### Calculated maximum atomic spin moment and gap between filled and empty levels of gallium-doped crystals

The maximum atomic spin moment and gap between filled and empty levels of 8 gallium-doped crystals were calculated with PBE in CP2K and are listed below. All structures were first relaxed with PBEsol.

| crystal | crystal structure | defect | max. spin moment of an atom (μB) | gap between filled and empty levels (eV) |
|---|---|---|---|---|
| CrGeTe3 | – | Ga-doped, sheet, cell of 30 atoms | 3.5 | 0.34 |
| PbTiO3 | P4mm | Ga-doped, cell of 30 atoms | 0.7 | 0.49 |
| Na2PdC2 | P-3m1 | Ga-doped, −2% biaxial strain in the (0001) plane, cell of 30 atoms | 0.5 | 0.00 |
| CaMgS2 | R-3m | Ga-doped, cell of 28 atoms | 0.4 | 0.17 |
| HfGeO4 | F-43m | Ga-doped, cell of 24 atoms | 0.2 | 0.00 |
| ZrTi3O8 | Pm | Ga-doped, cell of 24 atoms | 0.2 | 0.02 |
| Mg2SiO4 | spinel | Ga-doped, cell of 28 atoms | 0.2 | 0.00 |
| Si2GeO6 | C2 | Ga-doped, cell of 36 atoms | 0.2 | 0.00 |

In most cases, the crystal with the larger gap between filled and empty levels also has the larger maximum atomic spin moment. Ga-doped ZrTi3O8 and Ga-doped Na2PdC2 go against this. Ga-doped ZrTi3O8 has the larger gap between filled and empty levels (0.02 eV against 0.00 eV), yet its maximum atomic spin moment is smaller: 0.2 μB against 0.5 μB.